Calculated gap between filled and empty levels and maximum shift of a host atom of selenium vacancies in crystals that contain selenium

Below are the gap between filled and empty levels and maximum shift of a host atom of 12 selenium vacancies in crystals that contain selenium. All values come from PBE+D3(BJ) calculations run in VASP.

| crystal | crystal structure | defect | gap between filled and empty levels (eV) | max. shift of a host atom (Å) |
|---|---|---|---|---|
| ZnPbTeSe | R3m | Se vacancy, cell of 27 atoms | 0.332 | 1.504 |
| SnSeS | P3m1 | Se vacancy (site 1 of 3), cell of 35 atoms | 0.224 | 0.629 |
| Bi2Sb2Te3Se3 | Pm | Se vacancy (next to 2 Bi and 4 Sb), cell of 29 atoms | 0.353 | 0.486 |
| GaIn5Se5S | P3m1 | Se vacancy (site 3 of 5), cell of 35 atoms | 0.490 | 0.368 |
| Sb3AsTe3Se3 | Cm | Se vacancy (next to 3 As and 3 Sb), cell of 29 atoms | 0.000 | 0.309 |
| Ga2In2Se3S | R3m | Se vacancy (site 3 of 3), cell of 31 atoms | 0.468 | 0.274 |
| Sb4Se3S3 | Pm | Se vacancy (site 6 of 6), cell of 39 atoms | 0.394 | 0.266 |
| BiSbSe3 | R3m | Se vacancy (next to 3 Bi), cell of 34 atoms | 0.308 | 0.183 |
| Mo4TeSe7 | P3m1 | Se vacancy (site 5 of 7), cell of 35 atoms | 0.000 | 0.101 |
| Mo4Te2Se3S3 | Pm | Se vacancy (site 1 of 3), cell of 23 atoms | 0.000 | 0.093 |
| WSeS | P-6m2 | Se vacancy (site 2 of 2), cell of 35 atoms | 0.295 | 0.091 |
| W4Se7S | P3m1 | Se vacancy (site 3 of 7), cell of 35 atoms | 0.571 | 0.089 |

The mean gap between filled and empty levels is 0.137 eV for the 5 crystals that contain tellurium and 0.393 eV for the others. No clear connection between the gap between filled and empty levels and the maximum shift of a host atom appears in these data.